Crystals that contain hafnium, calculated maximum atomic spin moments

For 10 crystals that contain hafnium, the maximum atomic spin moments were calculated with PBE. The calculations were run in SIESTA, and the results are collected in the table. The mean atomic mass is derived from the formula of each crystal rather than calculated.

| crystal | structure | max. spin moment of an atom (μB) | mean atomic mass (u) |
|---|---|---|---|
| ZrHf2MoO8 | P2 | 1.6 | 56.0 |
| HfTaAl4Co6 | Pmm2 | 0.6 | 68.4 |
| HfVO4 | I4_1md | 1.0 | 48.9 |
| Sr3HfMn2O9 | P4/mmm | 2.8 | 46.3 |
| Zr2HfVO8 | Pmm2 | 1.1 | 45.0 |
| SrHfFe2O6 | P4/mmm | 2.4 | 47.4 |
| HfCo2 | cubic Laves | 0.8 | 98.8 |
| HfVN2 | P4/mmm | 1.5 | 64.4 |
| Sr2HfFeO6 | Fm-3m | 1.7 | 50.6 |
| HfInFe2Sb | I4mm | 2.6 | 105.4 |

When the mean atomic mass and the maximum atomic spin moment are compared across the table, no consistent relation is found. The mean maximum atomic spin moment is 2.3 μB for the 3 crystals that contain strontium and 1.3 μB for all others.